# Volumes per atom of crystals of space group P4/nmm that contain molybdenum

Listed below are 10 crystals of space group P4/nmm that contain molybdenum with their volumes per atom, as computed with PBE in VASP. Unlike the other columns, the mean atomic mass is obtained directly from the formula and not from the calculations.

```
crystal	volume per atom (Å³)	mean atomic mass (u)
KMoC	29.16	49.0
ZrMo2C2	12.98	61.4
Cu5Mo	12.68	68.9
Mo2Cl	18.97	75.8
GaMo	15.57	82.8
Mo3Ge2	18.14	86.6
BeTlMo	16.65	103.1
CdMo	18.19	104.2
CsPdMo	28.93	111.8
WMo2	15.96	125.2
```

The volume per atom is largest for KMoC, at 29.16 Å³, and smallest for Cu5Mo, at 12.68 Å³. For these crystals, the volume per atom and the mean atomic mass appear unrelated.

Volumes calculated with PBE tend to exceed measured values by a small amount, so the resulting densities are somewhat low.